Logged here are 18 crystals of space group R3m with their density, volume per atom and formation energy, computed at the PBEsol level using VASP. Mean atomic masses are worked out from the formulae alone and are not part of the computed results.

```
crystal,mean atomic mass (u),density (g/cm³),volume per atom (Å³),formation energy (eV/atom)
BiTe3,148,7.803,31.48,0.0316
SiPbC2,65,7.701,13.98,0.8253
CdHg6Te4Se3,147,7.626,32.09,-0.1882
ZnSnBi2,151,7.402,33.77,0.1128
SrTiNi2As2,67,6.178,18.04,-0.7059
ZrTiSn2O6,47,5.873,13.36,-2.4629
GaBSb2,81,5.850,22.99,0.2974
Sc3GaInN5,39,5.819,11.11,-1.2220
Ni2PdRu2Si10,47,5.482,14.27,-0.3925
Al2In5Sb2As5,89,5.197,28.44,-0.1774
AlGa3Sb3As,85,5.142,27.30,-0.1479
ScAl2In2N5,40,5.021,13.18,-0.8521
Ga3AlAs4,67,4.889,22.75,-0.3434
CdCuS2,60,4.856,20.52,-0.3290
Ti3ZnCdO8,35,4.823,11.90,-2.4890
Al4GaBiAs4,69,4.659,24.46,-0.2864
NiPO3,28,4.021,11.37,-1.0695
K2Li2AsBr,41,2.096,32.60,-0.7400
```

Of the crystals listed, ZnSnBi2 has the largest volume per atom, at 33.77 Å³, whilst Sc3GaInN5 has the smallest, at 11.11 Å³. There is a general tendency in the table for a higher mean atomic mass to go with a larger volume per atom, although it does not hold for every pair. GaBSb2 goes against this: its mean atomic mass is higher than that of K2Li2AsBr (81 u against 41 u), yet its volume per atom is smaller (22.99 Å³ against 32.60 Å³). Mean volume per atom: 12.21 Å³ for the 3 crystals that contain oxygen, 23.13 Å³ for all the others.